Calculated volume per atom and density for elemental crystals

The volume per atom and density of 10 elemental crystals, calculated at the revPBE level with the unnamed plane-wave code, are listed in the table.

```
crystal  structure  volume per atom (Å³)  density (g/cm³)
Rb             fcc                 95.72             1.48
V              fcc                 14.16             5.97
Te             bcc                 29.06             7.29
W              fcc                 16.59            18.40
Cd             fcc                 23.97             7.79
Cs           Pm-3m                140.62             1.57
Na          P6/mmm                 39.63             0.96
Ge         diamond                 24.40             4.94
Lu          P6/mmm                 30.12             9.65
Y            Pm-3m                 36.28             4.07
```

Among the crystals listed, Cs exhibits the largest volume per atom, at 140.62 Å³, while V exhibits the smallest, at 14.16 Å³. A larger volume per atom is generally accompanied by a lower density, although the trend is not strict.

One counterexample is found in Lu, whose volume per atom is larger than that of V (30.12 Å³ against 14.16 Å³) while its density is higher (9.65 g/cm³ against 5.97 g/cm³). The mean atomic mass of Lu, 174.97 u, exceeds that of V, 50.94 u, and this is why Lu is the denser crystal even though its volume per atom is larger. Cs and Na do not follow the tendency either. With 140.62 Å³ against 39.63 Å³, the volume per atom of Cs is larger, but its density is higher (1.57 g/cm³ against 0.96 g/cm³). The higher density of Cs compared with Na, despite its larger volume per atom, is accounted for by its mean atomic mass, which is 132.91 u against 22.99 u.